For 7 crystals of space group F-43m, VASP 6.6.1 calculations at the r2SCAN level give the mean nearest-neighbour distance and formation energy shown below.

| crystal | mean nearest-neighbour distance (Å) | formation energy (eV/atom) |
|---|---|---|
| KAgSiF6 | 1.91 | -2.8979 |
| MgCr4CoO8 | 1.98 | -2.3760 |
| Li2GaRh | 2.57 | -0.4943 |
| ReTeS | 2.50 | -0.4434 |
| Ca2LiGe | 3.14 | -0.1773 |
| InNiAgAu | 2.77 | -0.0095 |
| BaTiGaIr | 2.94 | 0.0950 |

Crystals with a higher formation energy mostly have a larger mean nearest-neighbour distance as well. Compare ReTeS with Li2GaRh. With -0.4434 eV/atom, ReTeS has the higher formation energy (against -0.4943 eV/atom), yet its mean nearest-neighbour distance of 2.50 Å is smaller than the 2.57 Å of Li2GaRh. Formation energy ranges from -2.8979 eV/atom for KAgSiF6 to 0.0950 eV/atom for BaTiGaIr.